Listed below are 15 tantalum vacancies together with their outward shift of the neighbours, defect formation energy, maximum shift of a host atom and density of states near the Fermi level. Each value is the result of a PBEsol calculation performed in the unnamed code.

| crystal | crystal structure | defect | mean outward shift of neighbours (Å) | defect formation energy (eV) | max. shift of a host atom (Å) | DOS within 0.4 eV of the Fermi level (states/eV per atom) |
|---|---|---|---|---|---|---|
| Ta7Nb9 | Pm-3m | Ta vacancy (site 1 of 3), cell of 31 atoms | -0.168 | 2.65 | 0.2 | 1.20 |
| Ta3V | P2/m | Ta vacancy (14-fold site), −0.8% biaxial strain in the (001) plane, cell of 31 atoms | -0.048 | 2.63 | 0.3 | 1.33 |
| TaNbP2 | Cm | Ta vacancy (site 1 of 3), cell of 35 atoms | -0.042 | 4.72 | 0.1 | 0.39 |
| TaCo2 | R-3m | Ta vacancy, +1% biaxial strain in the (111) plane, cell of 23 atoms | -0.041 | 2.27 | 0.3 | 1.40 |
| Ta4WMo5 | P4/mmm | Ta vacancy (site 2 of 2), cell of 39 atoms | -0.032 | 5.03 | 0.0 | 0.67 |
| TiTaRu2 | P4/mmm | Ta vacancy, cell of 31 atoms | -0.019 | 1.30 | 0.1 | 0.46 |
| Ta2AsP | P-6m2 | Ta vacancy, cell of 35 atoms | -0.018 | 4.29 | 0.1 | 0.37 |
| TaTeS | F-43m | Ta vacancy, cell of 23 atoms | -0.012 | 2.45 | 0.5 | 0.51 |
| Ta2BP | R-3m | Ta vacancy, cell of 27 atoms | -0.003 | 4.12 | 0.1 | 0.38 |
| TaAlCu | Amm2 | Ta vacancy (next to 5 Al, 7 Cu and 4 Ta), cell of 35 atoms | 0.005 | 3.11 | 0.1 | 0.55 |
| Ta4N5 | I4/m | Ta vacancy, cell of 35 atoms | 0.042 | 2.79 | 0.2 | 0.19 |
| Ta5NbC3 | Cm | Ta vacancy (site 2 of 5), cell of 35 atoms | 0.050 | 5.65 | 0.1 | 0.43 |
| TaMoN2 | P-6 | Ta vacancy (6-fold site), cell of 35 atoms | 0.052 | 1.28 | 0.1 | 0.36 |
| HfTaCN | Cm | Ta vacancy (site 2 of 3), cell of 23 atoms | 0.073 | 5.23 | 0.1 | 0.29 |
| TaNb2N3 | P-6m2 | Ta vacancy, cell of 23 atoms | 0.085 | 4.07 | 0.1 | 0.28 |

- As a rule, the crystals whose outward shift of the neighbours is larger are those whose density of states near the Fermi level is lower. The tendency is not without exceptions.
- The tendency does not hold for the Ta vacancy in TaAlCu and the Ta vacancy in TaNbP2: with 0.005 Å the outward shift of the neighbours of the Ta vacancy in TaAlCu is larger than the -0.042 Å of the Ta vacancy in TaNbP2, while the density of states near the Fermi level of the Ta vacancy in TaAlCu, 0.55 states/eV per atom, is higher than that of the Ta vacancy in TaNbP2, 0.39 states/eV per atom.
- Averaged over the 4 crystals that contain nitrogen, the density of states near the Fermi level is 0.28 states/eV per atom. For the others, the average is 0.70 states/eV per atom.

All defects are treated as neutral, and their energies refer to atoms exchanged with the pure elements.